With PET-MAD-S 1.6 in UPET, the change in volume per atom and distance to the site's neighbours were calculated for 10 point defects in crystals that contain indium, and the table collects the results.

\begin{tabular}{lrrrr}
\hline
crystal & crystal structure & defect & change in volume (\%) & mean distance to neighbours (Å) \\
\hline
Al2In3P5 & R3m & Sb-doped, cell of 30 atoms & 2.2 & 2.680 \\
Ti4AlInC2 & P-6m2 & S-doped, cell of 32 atoms & 1.8 & 2.286 \\
LiInSe2 & I4\_1/amd & Sb-doped, cell of 32 atoms & 1.7 & 2.946 \\
In3Sb2P & P3m1 & Sn-doped, cell of 24 atoms & 0.6 & 2.746 \\
Sc4InN5 & R-3m & 20\% O & 0.1 & 2.288 \\
In2Cu2Se3S & C2 & 16.7\% As & -0.3 & 2.465 \\
In2Ag3Sn & P4/mmm & Cd-doped, cell of 24 atoms & -0.7 & 3.038 \\
In2Pt & antifluorite & 6.25\% Ga & -1.2 & 2.677 \\
AgInTe2 & P-4m2 & Ga-doped, cell of 32 atoms & -1.3 & 2.666 \\
AlGa2InSe6 & R3 & Co-doped, cell of 30 atoms & -1.8 & 2.445 \\
\hline
\end{tabular}

No clear relation between distance to the site's neighbours and change in volume per atom emerges from the table.